## Density of states near the Fermi level, surface energy and work function of films with (11-20) faces

Listed below are 6 films with (11-20) faces together with their density of states near the Fermi level, surface energy and work function, each obtained from a PW91 calculation in SIESTA.

| crystal | crystal structure | film | DOS within 0.2 eV of the Fermi level (states/eV per atom) | surface energy (J/m²) | work function (eV) |
|---|---|---|---|---|---|
| Ti4PdSi(11-20) | P-6m2 | 6.7 Å | 1.672 | 1.968 | 3.75 |
| Zr2CN(11-20) | R-3m | 6.5 Å | 0.520 | 3.040 | 2.78 |
| CoCu(11-20) | WC type | 3.7 Å | 1.115 | 2.323 | 4.18 |
| SiGe2Pb3(11-20) | P3m1 | 6.8 Å | 0.402 | 0.449 | 4.07 |
| Ti(11-20) | P6/mmm | 11.3 Å | 1.480 | 2.154 | 3.75 |
| IrRu(11-20) | R-3m | 4.1 Å | 1.204 | 3.033 | 4.40 |

No clear relationship between the density of states near the Fermi level and the surface energy emerges from this table.